### A survey of crystals that contain caesium by calculated maximum atomic spin moment and band gap

Calculations with HSE06 in the unnamed code supply the maximum atomic spin moment and band gap of the 6 crystals that contain caesium gathered in the following table. Structural relaxation preceded these calculations and was done with PBEsol. Only the mean atomic mass was not calculated, since it follows directly from the formula.

| crystal | max. spin moment of an atom (μB) | band gap (eV) | mean atomic mass (u) |
|---|---|---|---|
| CsCrS2 (R-3m) | 2.894 | 2.235 | 62.26 |
| Cs4Cr2S5 (Cm) | 2.650 | 1.901 | 72.36 |
| CsVBr3 (P6_3/mmc) | 2.553 | 3.037 | 84.71 |
| Cs4MoPbCl12 (R-3m) | 1.388 | 0.000 | 70.01 |
| CsCrCl3 (C2/m) | 3.427 | 2.810 | 58.25 |
| CsRbCuBr4 (I-4m2) | 0.532 | 1.986 | 85.93 |

In general, a higher mean atomic mass goes with a smaller maximum atomic spin moment, though not in every case. Against this tendency, Cs4Cr2S5 has a higher mean atomic mass than Cs4MoPbCl12 (72.36 u against 70.01 u) but a larger maximum atomic spin moment (2.650 μB against 1.388 μB).